The band gaps reported here for 17 crystals that contain germanium are calculated values. They were obtained with GPAW 26.7.0, using HSE06@PBE. The geometries were not relaxed in these calculations but had been optimized earlier with PBEsol. The column for the mean atomic mass contains no calculated results, since this quantity is determined by the formula.

```
crystal         structure  band gap (eV)  mean atomic mass (u)
Li2MgGeO4            C2/m            5.3                  21.9
SiGeN2O                Cc            5.4                  28.9
Si3Ge3N8               Cc            4.9                  29.6
SiGe3O8                P2            4.4                  31.2
Zr3GeO8             I-42m            6.1                  39.5
Na3AlGeSe            Ima2            0.9                  41.3
HfSi2Ge2Sn3O16       Pmm2            3.6                  41.3
HfSiGe4N8             R3m            3.1                  43.5
Zn4GeS6                Cc            2.3                  47.9
SiGe                 Pmma            0.9                  50.4
In4GeO8              C2/m            2.6                  50.8
Cd2GeSnO6              R3            2.5                  51.2
HfGeO4              I-4m2            4.7                  52.5
Si3Ge5                 Pm            0.8                  55.9
Si5Ge6Pb               C2            0.9                  65.3
GePbSeS3               P1            1.5                  75.8
Ge3TeSeS             I4mm            0.4                  76.1
```

The largest band gap in the table is found for Zr3GeO8, at 6.1 eV, and the smallest for Ge3TeSeS, at 0.4 eV. Where the band gap is larger, the mean atomic mass is mostly lower. Counter to this tendency, the mean atomic mass of HfGeO4 (52.5 u) is higher than that of Na3AlGeSe (41.3 u), even though the band gap of HfGeO4 is larger (4.7 eV vs 0.9 eV). A mean band gap of 4.3 eV is obtained for the 8 crystals that contain oxygen, compared with 1.7 eV for the rest.